The volume per atom and band gap of 11 crystals of space group P6_3/mmc that contain oxygen are listed below. They were computed with SIESTA 5.4.2, using LDA.

```
crystal,volume per atom (Å³),band gap (eV)
NaTaO2,10.447,1.50
YAuO2,15.783,2.64
RbMgBO3,11.226,4.26
TiO2,23.701,3.34
LiTaO2,9.128,1.93
LiO,7.694,2.07
NaBiO2,18.527,0.23
KTaO2,11.964,1.17
AgBiO2,17.895,0.51
RbLiO,14.465,2.51
SnO2,29.024,1.17
```

The volume per atom does not follow the band gap in any clear way in this table. Along LiTaO2 1.93 eV, NaTaO2 1.50 eV, KTaO2 1.17 eV, one element is replaced by the next one down its group. Each step lowers the band gap.